**Calculated formation energy and volume per atom of crystals of space group Cmmm**

Using SevenNet at the SevenNet-l3i5+D3(BJ) level, we obtain the formation energy and volume per atom of 10 crystals of space group Cmmm, listed in the table. The mean atomic mass does not come from the calculations. It follows from the formula.

```
crystal     mean atomic mass (u)  formation energy (eV/atom)  volume per atom (Å³)
SnSiO4                      35.1                     -2.1176                  9.97
HfSiO4                      45.1                     -3.0080                 10.19
GeSnO4                      42.6                     -1.6864                 10.97
ScNbO4                      33.6                     -2.9901                 12.11
Mg3ZnO4                     25.3                     -2.4716                  9.49
HfTi2Pb3O9                  69.3                     -2.4336                 12.94
ZrHfO4                      55.6                     -3.4587                 12.86
TiSiO4                      23.3                     -2.8479                  9.16
ZrSiO4                      30.6                     -2.8607                 10.51
Ta2O5                       63.1                     -2.8244                 14.02
```

The volume per atom spans from 9.16 Å³ for TiSiO4 to 14.02 Å³ for Ta2O5. The table shows a tendency for the volume per atom to increase with the mean atomic mass.

A comparison of HfSiO4 and ScNbO4 runs against this tendency. HfSiO4 has the higher mean atomic mass of the two (45.1 u against 33.6 u), while its volume per atom (10.19 Å³) is smaller than that of ScNbO4 (12.11 Å³). Averaging over the 4 crystals that contain silicon, we obtain a volume per atom of 9.96 Å³. The remaining crystals average 12.06 Å³.